### Crystals that contain indium: effective hole mass, effective electron mass and minimum direct gap

We ran r2SCAN calculations in VASP on 11 crystals that contain indium, and the table shows the resulting effective hole mass, effective electron mass and minimum direct gap. These calculations start from structures that had already been relaxed with PBE+D3(BJ).

\begin{tabular}{lrrr}
\hline
crystal & hole mass (mₑ) & electron mass (mₑ) & minimum direct gap (eV) \\
\hline
In6Te3Se2S (Cm) & 0.129 & 0.1 & 0.4 \\
In2TeSe (Cm) & 0.176 & 0.1 & 0.6 \\
GaInTeSe (R3m) & 0.191 & 0.1 & 0.8 \\
GaIn3TeSe3 (P3m1) & 0.190 & 0.1 & 0.7 \\
GaInSe2 (R3m) & 0.207 & 0.1 & 0.7 \\
MgIn2Se4 (R-3m) & 1.641 & 0.1 & 0.9 \\
InSbSe3 (R3m) & 0.410 & 0.2 & 0.6 \\
GaIn2Se3 (C2/m) & 0.279 & 0.2 & 1.4 \\
AlGa2InTe4 (P3m1) & 0.252 & 0.3 & 1.0 \\
AlGa2InS4 (P3m1) & 0.624 & 0.7 & 2.0 \\
InAgI4 (P2/m) & 0.862 & 0.7 & 1.2 \\
\hline
\end{tabular}

- The effective hole mass ranges from 0.129 mₑ for In6Te3Se2S up to 1.641 mₑ for MgIn2Se4.
- Crystals with a larger effective hole mass mostly have a larger minimum direct gap as well, although the trend is not strict.
- One exception to this is InSbSe3, which has a larger effective hole mass than GaInTeSe (0.410 mₑ against 0.191 mₑ), yet its minimum direct gap of 0.6 eV is smaller than the 0.8 eV of GaInTeSe.
- A further exception is found in MgIn2Se4 and GaIn2Se3, where MgIn2Se4 has the larger effective hole mass of the two (1.641 mₑ versus 0.279 mₑ) while its minimum direct gap (0.9 eV) is smaller than that of GaIn2Se3 (1.4 eV).
- The 5 crystals that contain tellurium have a mean effective hole mass of 0.188 mₑ, while the others average 0.670 mₑ.

The calculations cannot confirm that all of these crystals can be produced, and some of them have so far existed only on paper.